## Calculated effective electron mass, minimum direct gap and effective hole mass for crystals of three elements

For 9 crystals of three elements, the table reports the effective electron mass, minimum direct gap and effective hole mass. These are calculated values: VASP 6.6.1 was used with PBE+U throughout. The geometries were not relaxed with the method used for the values here, but with PBE. The mean atomic mass needs no calculation. It is given by the formula of each crystal.

| crystal | structure | mean atomic mass (u) | electron mass (mₑ) | minimum direct gap (eV) | hole mass (mₑ) |
|---|---|---|---|---|---|
| YGaO3 | R3c | 41.3 | 0.439 | 3.550 | 2.829 |
| Hf3GeO8 | Pmmm | 61.3 | 0.333 | 1.406 | 2.100 |
| Ti3GeO8 | Pmmm | 28.7 | 0.535 | 1.599 | 2.045 |
| Ta3SbO10 | Pmm2 | 58.9 | 0.593 | 1.617 | 1.832 |
| GeSn3O8 | Pmmm | 46.4 | 0.164 | 0.542 | 1.582 |
| Mg3Zn2O5 | R-3m | 28.4 | 0.310 | 2.849 | 1.327 |
| ScAlO3 | R-3c | 24.0 | 2.106 | 3.943 | 0.926 |
| CuAgBr2 | R3m | 82.8 | 0.210 | 1.184 | 0.638 |
| Be2Cd3S5 | R3m | 51.6 | 0.203 | 1.610 | 0.477 |

Looking at the minimum direct gap and the effective electron mass side by side, the two tend to rise together. Not every pair follows the trend. Mg3Zn2O5, whose minimum direct gap is larger than that of Ti3GeO8 (2.849 eV versus 1.599 eV), has an effective electron mass of 0.310 mₑ, which is smaller than the 0.535 mₑ found for Ti3GeO8. The largest effective electron mass in the table belongs to ScAlO3, at 2.106 mₑ. The smallest belongs to GeSn3O8, at 0.164 mₑ.